The table lists the density and Poisson's ratio of 13 crystals of space group Pmmm, which we calculate with PET-MAD-S 1.6 in UPET.

```
crystal      density (g/cm³)  Poisson's ratio
CdGeB4                   5.8           0.3415
CsCdIF2                  5.1           0.3280
ScInN2                   6.5           0.2434
Pb4Se3S                  7.9           0.2951
Li2Al3Ag3                5.5           0.3237
Sc3AlN4                  4.3           0.1799
Pb4SeS3                  7.6           0.2938
Ti3TaSi4                 6.1           0.3036
Hg3SnTe2Se2              8.7           0.3534
CdSiB4                   5.0           0.3575
Ca2Sn5Pb                 6.7           0.3477
ZnAgPt2                 15.2           0.3792
ZrNb3C4                  7.4           0.2334
```

For these crystals, knowing the Poisson's ratio tells us little about the density.